The table lists the volume per atom, band gap and electronic permittivity of 11 crystals that contain arsenic, calculated with r2SCAN in the unnamed code. The mean atomic mass column was determined from the composition alone and did not depend on the calculations.

| crystal | structure | volume per atom (Å³) | mean atomic mass (u) | band gap (eV) | electronic relative permittivity |
|---|---|---|---|---|---|
| RbAsF6 | R-3 | 15.034 | 34.30 | 6.65 | 1.97 |
| LiAsO3 | R-3 | 9.494 | 25.97 | 4.60 | 3.34 |
| SrAs2O6 | P-31m | 12.467 | 37.05 | 4.40 | 3.27 |
| CaAlAsO | P6_3mc | 18.543 | 39.50 | 2.54 | 5.79 |
| LiAl3As2Se2 | P-4m2 | 22.974 | 49.46 | 2.26 | 6.09 |
| Al5InAs6 | P31m | 23.700 | 58.27 | 1.92 | 8.67 |
| AlGa2AsP2 | C222_1 | 21.125 | 50.55 | 1.78 | 9.13 |
| Al2Ga4As3P3 | C2 | 21.530 | 54.21 | 1.73 | 9.42 |
| ZrAsPS6 | Pm | 26.173 | 43.28 | 1.62 | 5.88 |
| AlGaIn2AsP3 | Pmm2 | 23.541 | 61.77 | 1.47 | 9.36 |
| ZrAs2S6 | P4_2/m | 27.823 | 48.16 | 1.34 | 6.27 |

The highest electronic permittivity in the set belonged to Al2Ga4As3P3, at 9.42, while RbAsF6 had the lowest electronic permittivity, at 1.97. In most cases, a higher mean atomic mass was accompanied by a higher electronic permittivity. For RbAsF6 and LiAsO3, the relation was reversed: RbAsF6 had the higher mean atomic mass (34.30 u, compared with 25.97 u), yet its electronic permittivity (1.97) was lower than that of LiAsO3 (3.34). A mean electronic permittivity of 9.30 was found for the 3 crystals that contain gallium, against 5.16 for the others.